Calculated density and volume per atom of crystals with the bcc structure

Calculations with PBE in VASP give the density and volume per atom of the 10 crystals with the bcc structure listed below.

| crystal | density (g/cm³) | volume per atom (Å³) |
|---|---|---|
| Tm | 8.25 | 34.00 |
| Sr | 2.70 | 53.86 |
| Re | 20.49 | 15.09 |
| Cs | 1.86 | 118.33 |
| Cl | 2.76 | 21.32 |
| Br | 4.97 | 26.70 |
| Nb | 8.52 | 18.10 |
| Te | 7.43 | 28.53 |
| Ni | 8.88 | 10.97 |
| Ho | 8.68 | 31.55 |

As a rule, though not without exceptions, a higher density goes with a smaller volume per atom in this table. Tm and Cl go against the tendency. With 8.25 g/cm³ against 2.76 g/cm³, the density of Tm is higher, while its volume per atom, 34.00 Å³, is larger than that of Cl, 21.32 Å³. Although Tm has the larger volume per atom, it is the denser of the two. Its heavier atoms, averaging 168.9 u against 35.5 u for Cl, are the reason. Cs has the largest volume per atom in the table, 118.33 Å³, and Ni has the smallest, at 10.97 Å³.